Calculated density, density of states near the Fermi level and formation energy for crystals of space group P4/mmm

We ran PBE calculations in VASP for 10 crystals of space group P4/mmm. The table shows the resulting density, density of states near the Fermi level and formation energy.

\begin{tabular}{lrrr}
\hline
crystal & density (g/cm³) & DOS within 0.2 eV of the Fermi level (states/eV per atom) & formation energy (eV/atom) \\
\hline
SrZnH4 & 3.7 & 0.1 & 0.088 \\
Al4CuAg & 4.3 & 0.3 & 0.071 \\
MgCuAsBr & 5.0 & 0.6 & -0.272 \\
LaTiSO2 & 5.4 & 0.4 & -2.534 \\
La2MgCu & 5.5 & 1.2 & -0.116 \\
LiAlAg2 & 6.5 & 0.3 & -0.189 \\
AlAg & 6.6 & 0.4 & -0.020 \\
Ag3SeS2 & 7.0 & 0.6 & 0.299 \\
TaSnPb2O6 & 9.4 & 0.3 & -1.713 \\
Au6PdPt & 17.8 & 0.4 & -0.020 \\
\hline
\end{tabular}

In this table, density and density of states near the Fermi level show no clear relation. Au6PdPt has the highest density in the table, with 17.8 g/cm³. SrZnH4 has the lowest density, with 3.7 g/cm³.

Keep in mind that some of these crystals exist only on paper. Calculations like these cannot tell whether all of them can be made.